The table below lists 8 crystals of space group Imm2 that contain germanium. For each crystal it gives the band gap, lattice parameter b and lattice parameter a. All values were calculated with HSE06 in the unnamed code.

```json
[
  {"crystal": "W4SiGe7", "band gap (eV)": 0.0, "b (Å)": 9.342, "a (Å)": 4.67},
  {"crystal": "W4Si3Ge5", "band gap (eV)": 0.0, "b (Å)": 9.264, "a (Å)": 4.63},
  {"crystal": "W4Si7Ge", "band gap (eV)": 0.0, "b (Å)": 9.110, "a (Å)": 4.55},
  {"crystal": "Zr3Mn3Ir3SiGe2", "band gap (eV)": 1.6, "b (Å)": 13.064, "a (Å)": 4.36},
  {"crystal": "Zr3Mn3Ir3Si2Ge", "band gap (eV)": 1.7, "b (Å)": 13.011, "a (Å)": 4.34},
  {"crystal": "Ag2GeTeS2", "band gap (eV)": 1.0, "b (Å)": 12.065, "a (Å)": 4.14},
  {"crystal": "SiGe5", "band gap (eV)": 1.0, "b (Å)": 11.962, "a (Å)": 3.99},
  {"crystal": "Ge5C", "band gap (eV)": 0.0, "b (Å)": 11.270, "a (Å)": 3.73}
]
```

Which crystal has the largest lattice parameter b? The answer is Zr3Mn3Ir3SiGe2, with 13.064 Å. The smallest lattice parameter b is found for W4Si7Ge, with 9.110 Å. The band gap and the lattice parameter b tend to move together. Where the band gap is larger, the lattice parameter b is usually larger too. A few crystals may not follow this. The trend has exceptions, and Zr3Mn3Ir3Si2Ge and Zr3Mn3Ir3SiGe2 are one example. Zr3Mn3Ir3Si2Ge has a larger band gap than Zr3Mn3Ir3SiGe2 (1.7 eV versus 1.6 eV). Still, the lattice parameter b of Zr3Mn3Ir3Si2Ge is smaller (13.011 Å versus 13.064 Å). Now split the table into two groups. 3 crystals contain tungsten. Their mean lattice parameter b is 9.239 Å. The remaining crystals have a mean lattice parameter b of 12.274 Å.